The table below lists the minimum direct gaps of 8 crystals that contain cadmium, calculated with LDA in VASP. The structures themselves were relaxed with HSE06, not with the method used for the values. The formula alone determines the mean atomic mass, so that column is not a result of the calculations.

```
crystal,structure,mean atomic mass (u),minimum direct gap (eV)
GaCd2CuS4,I-42m,61,0.5
CdGeP2,I-42d,62,0.7
Cd4SiGeO8,P2/m,48,0.8
CdGeN2,Pna2_1,53,1.2
CdP2,Pna2_1,58,1.6
Mg2CdSeS2,Cmc2_1,51,2.1
CdSiN2,Pna2_1,42,2.2
CdCN2,R-3m,38,2.3
```

Crystals with a larger minimum direct gap mostly have a lower mean atomic mass. One pair that goes against it is CdP2 (minimum direct gap 1.6 eV, mean atomic mass 58 u) and Cd4SiGeO8 (minimum direct gap 0.8 eV, mean atomic mass 48 u). CdP2 has the larger minimum direct gap, yet its mean atomic mass is higher.